**Crystals that contain ruthenium, calculated density of states near the Fermi level and volume per atom**

The table below lists the density of states near the Fermi level and volume per atom of 10 crystals that contain ruthenium, calculated with revPBE in VASP 6.6.1. The mean atomic mass is listed for reference and follows from the formula, not from any calculation.

| crystal | mean atomic mass (u) | DOS within 0.2 eV of the Fermi level (states/eV per atom) | volume per atom (Å³) |
|---|---|---|---|
| GaAuRu2 (P4/mmm) | 117.2 | 1.312 | 15.149 |
| NbRu (P4/mmm) | 97.0 | 1.236 | 16.249 |
| AgRu (WC type) | 104.5 | 1.099 | 16.115 |
| AlRu (CsCl type) | 64.0 | 0.820 | 13.709 |
| RuSi2 (fluorite) | 52.4 | 0.775 | 15.407 |
| TiRuP (P-62m) | 60.0 | 0.771 | 13.981 |
| ZrRuP (P-62m) | 74.4 | 0.643 | 15.512 |
| HfRuP (P-62m) | 103.5 | 0.607 | 15.210 |
| Al2CoRu (I4/mmm) | 53.5 | 0.514 | 12.823 |
| CaLaRu2O6 (Fm-3m) | 47.7 | 0.495 | 12.579 |

As a rule, the density of states near the Fermi level tends to be higher where the mean atomic mass is higher. Against the tendency, the density of states near the Fermi level of HfRuP is lower than that of AlRu (0.607 states/eV per atom against 0.820 states/eV per atom), even though HfRuP has the higher mean atomic mass (103.5 u against 64.0 u). Compare AgRu (mean atomic mass 104.5 u, density of states near the Fermi level 1.099 states/eV per atom) with HfRuP (mean atomic mass 103.5 u, density of states near the Fermi level 0.607 states/eV per atom): close in the first, clearly apart in the second. GaAuRu2 has the highest density of states near the Fermi level in the table, 1.312 states/eV per atom, and CaLaRu2O6 the lowest, 0.495 states/eV per atom.